**Results: band gap, lattice parameter c and mean nearest-neighbour distance for crystals with the wurtzite structure**

I ran TM calculations in VASP for 12 crystals with the wurtzite structure and collected their band gap, lattice parameter c and mean nearest-neighbour distance in the table below.

| crystal | band gap (eV) | c (Å) | mean nearest-neighbour distance (Å) |
|---|---|---|---|
| HgTe | 0.0 | 7.57 | 2.8258 |
| HgSe | 0.0 | 7.12 | 2.6679 |
| AlSb | 1.1 | 7.14 | 2.6576 |
| HgS | 0.0 | 6.82 | 2.5616 |
| ZnS | 2.4 | 6.23 | 2.3264 |
| BSb | 0.7 | 6.06 | 2.2509 |
| MgO | 3.4 | 5.00 | 1.9721 |
| GaN | 1.9 | 5.18 | 1.9515 |
| BP | 0.8 | 5.26 | 1.9479 |
| AlN | 4.3 | 4.98 | 1.8874 |
| SiC | 2.1 | 5.04 | 1.8782 |
| BeO | 7.6 | 4.38 | 1.6460 |

As a rule in this table, a larger lattice parameter c goes together with a smaller band gap. I note AlSb against HgS as an exception: the lattice parameter c is 7.14 Å vs. 6.82 Å, so the lattice parameter c of AlSb is larger, while its band gap, 1.1 eV, is larger than the 0.0 eV I get for HgS. Among the entries, 3 crystals contain mercury. Their mean band gap is 0.0 eV, while the others average 2.7 eV.